The table below holds calculated values of density of states near the Fermi level and net spin moment per atom for 12 crystals with the cubic perovskite structure. All of them come from r2SCAN runs in VASP 6.6.1. The calculations start from structures already relaxed with PBEsol.

| crystal | DOS within 0.2 eV of the Fermi level (states/eV per atom) | net moment per atom (μB) |
|---|---|---|
| KCrCl3 | 0.149 | 0.80 |
| KCrBr3 | 0.152 | 0.80 |
| FePbO3 | 0.184 | 0.80 |
| BaFeO3 | 0.146 | 0.79 |
| SrFeO3 | 0.177 | 0.76 |
| LaFeO3 | 0.328 | 0.75 |
| YFeS3 | 0.596 | 0.61 |
| RuPbO3 | 0.270 | 0.43 |
| LaCoO3 | 0.762 | 0.27 |
| SrVO3 | 0.282 | 0.20 |
| InCoO3 | 0.274 | 0.00 |
| CaRuO3 | 0.983 | 0.00 |

A larger net spin moment per atom tends to go with a lower density of states near the Fermi level. YFeS3 and InCoO3 go against this tendency: YFeS3 has the larger net spin moment per atom (0.61 μB against 0.00 μB), yet its density of states near the Fermi level is higher (0.596 states/eV per atom against 0.274 states/eV per atom). A further counterexample comes from KCrBr3 and BaFeO3. The net spin moment per atom of KCrBr3 (0.80 μB) exceeds that of BaFeO3 (0.79 μB), yet KCrBr3 has a density of states near the Fermi level of 0.152 states/eV per atom, which is higher than the 0.146 states/eV per atom of BaFeO3. BaFeO3 shows the lowest density of states near the Fermi level, 0.146 states/eV per atom, and CaRuO3 the highest, 0.983 states/eV per atom.